The band gaps of 17 crystals of space group Pm that contain selenium were calculated with r2SCAN. The program was VASP. The results are in the table. All structures were first relaxed. This was done with PBEsol. Note the mean atomic mass column. It is taken from the formula, not from the calculations.

| crystal | mean atomic mass (u) | band gap (eV) |
|---|---|---|
| Mg4Se3S | 45.8 | 3.484 |
| Sr2TeSeO6 | 47.8 | 2.950 |
| Pb2SeSO6 | 62.1 | 3.463 |
| GaInSeS | 73.9 | 1.140 |
| AlGaIn2Se4 | 80.3 | 1.076 |
| Zn6Te3Se2S | 80.4 | 1.502 |
| Mg2HgTeSeS | 81.3 | 0.950 |
| TaVSe5 | 89.5 | 0.000 |
| La8Te3Se3N4 | 99.3 | 1.002 |
| Cd3HgSe4 | 106.7 | 0.625 |
| Pt3SnTe2Se3S3 | 107.7 | 0.000 |
| Zn2Pb2TeSe3 | 113.7 | 0.999 |
| ZnHg3TeSe2S | 123.1 | 0.000 |
| PdPt7Se8 | 131.5 | 0.186 |
| SnPbTeSe | 133.1 | 0.000 |
| TaWTe3Se | 137.8 | 0.000 |
| Hg2Pb2TeSe3 | 147.5 | 0.844 |

There is a trend. A larger band gap tends to go with a lower mean atomic mass. Compare Hg2Pb2TeSe3 and TaVSe5. The band gap is larger for Hg2Pb2TeSe3, 0.844 eV against 0.000 eV. Still, the mean atomic mass of Hg2Pb2TeSe3 is higher, 147.5 u against 89.5 u.